I've put the defect formation energy, maximum shift of a host atom and outward shift of the neighbours of 13 molybdenum vacancies in crystals that contain molybdenum into the table below. The figures come from SevenNet-l3i5 calculations run in SevenNet.

```
crystal	crystal structure	defect	defect formation energy (eV)	max. shift of a host atom (Å)	mean outward shift of neighbours (Å)
TaMo	R-3m	Mo vacancy (next to 6 Mo and 2 Ta), cell of 31 atoms	2.4	0.1	-0.02
MoAs	P6_3/mmc	Mo vacancy (site 1 of 2), cell of 31 atoms	-0.5	0.3	-0.14
Mo3Te2S4	–	Mo vacancy (next to 3 S and 3 Te), sheet, cell of 26 atoms	2.9	0.2	-0.07
Pt2MoSi3	Pmc2_1	Mo vacancy, cell of 23 atoms	1.6	0.1	-0.04
HfMoCN	P3m1	Mo vacancy, cell of 35 atoms	3.5	0.5	0.13
MoB2	R-3m	Mo vacancy, cell of 23 atoms	3.4	0.2	-0.02
HfMo2	cubic Laves	Mo vacancy, cell of 23 atoms	1.7	0.1	-0.10
GaMo2C	P6_3/mmc	Mo vacancy, cell of 31 atoms	1.2	0.1	-0.01
TaMo3N4	P-6m2	Mo vacancy (site 2 of 2), cell of 31 atoms	0.4	0.2	0.00
NbMo2	CdI2 type	Mo vacancy, cell of 26 atoms	2.5	0.1	-0.06
MoP	WC type	Mo vacancy, cell of 35 atoms	-0.3	0.1	0.00
AlMo3	Pm-3n	Mo vacancy, cell of 31 atoms	2.5	0.1	-0.01
W2Mo3N5	P-6m2	Mo vacancy (site 1 of 2), cell of 39 atoms	0.2	0.3	0.04
```

I can't see any clear relation between maximum shift of a host atom and defect formation energy in this table. The Mo vacancy in HfMoCN has the highest defect formation energy in the table, at 3.5 eV, and the Mo vacancy in MoAs the lowest, at -0.5 eV. The defect energies are for neutral defects, with atoms exchanged with the pure elements.